# Density and formation energy for a set of crystals that contain germanium

The density and formation energy given here for 7 crystals that contain germanium were calculated, with PET-OMat-S as the method and UPET as the code.

\begin{tabular}{lrrr}
\hline
crystal & structure & density (g/cm³) & formation energy (eV/atom) \\
\hline
SiGe4 & I-4m2 & 4.580 & 0.013 \\
Mo5Ge3 & P6\_3/mcm & 9.375 & -0.001 \\
GeSnTe2 & P4/mmm & 6.168 & -0.160 \\
TiVSiGe & Pmmm & 5.673 & -0.349 \\
CoPtSiGe & Pmn2\_1 & 10.254 & -0.456 \\
Si4Ge & R3m & 2.927 & 0.014 \\
TiCo6Ge6 & P6/mmm & 8.243 & -0.293 \\
\hline
\end{tabular}

The density ranges from 2.927 g/cm³ for Si4Ge to 10.254 g/cm³ for CoPtSiGe. In most cases, the crystal with the higher density has the lower formation energy. Compare Mo5Ge3 and TiVSiGe: Mo5Ge3 has a higher density, 9.375 g/cm³ against 5.673 g/cm³, and still its formation energy of -0.001 eV/atom is higher than the -0.349 eV/atom of TiVSiGe.